Crystals of space group Pmm2: density of states near the Fermi level and formation energy

For 10 crystals of space group Pmm2, the density of states near the Fermi level and formation energy were calculated with PBE using CP2K, and the results are collected below. Keep in mind that the mean atomic mass comes straight from the formula, not from the calculations.

<table>
<tr><th>crystal</th><th>DOS within 0.2 eV of the Fermi level (states/eV per atom)</th><th>formation energy (eV/atom)</th><th>mean atomic mass (u)</th></tr>
<tr><td>MoPC</td><td>0.5</td><td>0.60</td><td>46</td></tr>
<tr><td>Nb3VCN3</td><td>0.6</td><td>−0.90</td><td>48</td></tr>
<tr><td>Mg3Al2Pd3</td><td>0.3</td><td>−0.45</td><td>56</td></tr>
<tr><td>ZrHfNb2N4</td><td>0.4</td><td>−1.49</td><td>64</td></tr>
<tr><td>Si3Ge3PbC</td><td>0.2</td><td>0.35</td><td>65</td></tr>
<tr><td>Nb3Ge4Sn</td><td>0.6</td><td>0.29</td><td>86</td></tr>
<tr><td>TiTa2WSi4</td><td>0.4</td><td>−0.24</td><td>88</td></tr>
<tr><td>ZrHf3Si4</td><td>0.4</td><td>−0.50</td><td>92</td></tr>
<tr><td>Al2Cd3Pt3</td><td>0.3</td><td>−0.34</td><td>122</td></tr>
<tr><td>In2Cd3Pt3</td><td>0.4</td><td>−0.15</td><td>144</td></tr>
</table>

Knowing the density of states near the Fermi level of a crystal in this table tells you little about its formation energy. Of all the crystals listed, MoPC comes out with the highest formation energy (0.60 eV/atom), while ZrHfNb2N4 has the lowest (−1.49 eV/atom). Averaged over the 3 crystals that contain niobium, the formation energy is −0.70 eV/atom. For the rest it is −0.10 eV/atom.